Results for films with (11-20) faces: band gap and ionisation energy

We calculated the band gap and ionisation energy of 8 films with (11-20) faces. The calculations used PBEsol and were run in VASP 6.6.1.

| crystal | crystal structure | film | band gap (eV) | ionisation energy (eV) |
|---|---|---|---|---|
| GaSiO3(11-20) | P-31m | 7.0 Å | 3.22 | 7.35 |
| ScAlO3(11-20) | R3m | 8.0 Å | 3.96 | 6.38 |
| MgSiN2(11-20) | R3m | 9.2 Å | 1.57 | 4.74 |
| Si(11-20) | P6_3/mmc | 3.8 Å, H-capped | 2.99 | 5.64 |
| InAs(11-20) | wurtzite | 4.3 Å | 1.73 | 5.32 |
| Sc2Al3B5N10(11-20) | – | 7 Å, Sc at the surface | 2.01 | 3.32 |
| Mg2ZnO3(11-20) | P-3m1 | 6.0 Å | 1.32 | 4.81 |
| ScGaN2(11-20) | R3m | 8.3 Å | 1.57 | 4.28 |

The band gap and the ionisation energy tend to rise together. A larger band gap usually comes with a higher ionisation energy. Sc2Al3B5N10(11-20) and Mg2ZnO3(11-20) go against this. Sc2Al3B5N10(11-20) has a larger band gap (2.01 eV against 1.32 eV), yet its ionisation energy is lower (3.32 eV against 4.81 eV). The band gap ranges from 1.32 eV for Mg2ZnO3(11-20) to 3.96 eV for ScAlO3(11-20).